# Crystals that contain iodine: minimum direct gaps

Calculated minimum direct gaps are tabulated for 7 crystals that contain iodine. Calculations were done with G0W0@PBEsol in VASP 6.6.1. Prior to these calculations, all structures had been relaxed with rev-vdW-DF2. Mean atomic masses are taken from the formulas, not from the calculations.

| crystal | structure | minimum direct gap (eV) | mean atomic mass (u) |
|---|---|---|---|
| Ga2PI | R3m | 1.39 | 74 |
| InI | Cmcm | 1.89 | 121 |
| In2ICl | Amm2 | 1.96 | 98 |
| MgPbI4 | R-3m | 2.55 | 123 |
| TlI | Cmcm | 2.99 | 166 |
| PbI2 | R-3m | 3.09 | 154 |
| Na2ICl | Amm2 | 5.49 | 52 |

No clear relation between the minimum direct gap and the mean atomic mass is seen in this table. The minimum direct gap ranges from 1.39 eV for Ga2PI to 5.49 eV for Na2ICl.